**Calculated band gaps of crystals that contain scandium**

We calculated the band gaps of 13 crystals that contain scandium. The method was RPBE, and the program was PySCF 2.15.1. The atomic positions and cells had been relaxed with PBE before these runs. Note one point about the mean atomic mass. It is taken from the formula, not calculated.

```
crystal     structure  mean atomic mass (u)  band gap (eV)
LaScAl2O6         R32                    33           3.76
ScAl2N3        Cmc2_1                    23           3.02
ScAl3Ga2N6       P3m1                    29           2.88
ScTaPb2O6       Fm-3m                    74           2.60
Sc2Al3GaN6       C2/m                    27           1.78
YScInN3          P3m1                    48           1.24
Sc2InN3         P-3m1                    41           1.09
YScGaN3          P3m1                    41           0.91
Sc2GaN3         P-3m1                    34           0.88
ScAlN2           R-3m                    25           0.83
Sc2AlN3         P-3m1                    26           0.46
YScAlN3          P3m1                    34           0.40
CaSc2Si2         P4mm                    37           0.17
```

LaScAl2O6 has the largest band gap in the table, 3.76 eV. CaSc2Si2 has the smallest, 0.17 eV. In this table, the band gap and the mean atomic mass show no clear relation.